This section records the elastic constant C11 and band gap calculated for 8 crystals of space group R-3m. All values came from rVV10 calculations carried out in the unnamed code.

```
crystal	C11 (GPa)	band gap (eV)
Zr3TiTe8	65.56	0.00
Sc2GeTe4	71.87	0.73
PbBi2Te2S2	78.66	0.28
Ga2Te2Se	70.59	0.00
C	1037.03	0.00
Sc2TeSe2	86.81	0.98
Sc2PbTe4	64.53	0.58
Sc2SnTe4	65.52	0.41
```

The values did not reveal any clear connection between the elastic constant C11 and the band gap.